**Minimum direct gaps in crystals of three elements**

For this comparison I took 13 crystals of three elements and calculated their minimum direct gaps with HSE06@PBE, using GPAW 26.7.0. All structures were first relaxed with r2SCAN, and the calculations start from those. The mean atomic mass is not a result of the calculations. I read it off the formula.

| crystal | minimum direct gap (eV) | mean atomic mass (u) |
|---|---|---|
| LiBO2 (P2_1/c) | 7.56 | 12 |
| Si2GeN4 (R3m) | 3.97 | 26 |
| SiGeO4 (I4_1md) | 5.12 | 27 |
| SiSn3O8 (C2/m) | 3.21 | 43 |
| Y2HfO5 (Cmcm) | 5.98 | 55 |
| HfSn3O8 (P-42m) | 3.39 | 55 |
| NbBiO4 (Cmmm) | 2.77 | 61 |
| LaTaO4 (P2/c) | 6.19 | 64 |
| Zn2TeS (Cm) | 1.36 | 73 |
| AlGa2Sb3 (Imm2) | 1.07 | 89 |
| CsAsI4 (Cmmm) | 1.81 | 119 |
| Pb2SeS (R-3m) | 0.74 | 131 |
| CsAu3Se2 (P-3m1) | 2.84 | 147 |

The largest minimum direct gap in the table belongs to LiBO2, at 7.56 eV, and the smallest to Pb2SeS, at 0.74 eV. I see a general tendency for the mean atomic mass to be lower when the minimum direct gap is larger. It is a tendency, not a law. LaTaO4 and SiSn3O8 break the pattern. With 6.19 eV, LaTaO4 has the larger minimum direct gap (against 3.21 eV for SiSn3O8), while its mean atomic mass of 64 u is higher than the 43 u of SiSn3O8. On average, the minimum direct gap is 4.89 eV for the 7 crystals that contain oxygen and 1.97 eV for the rest.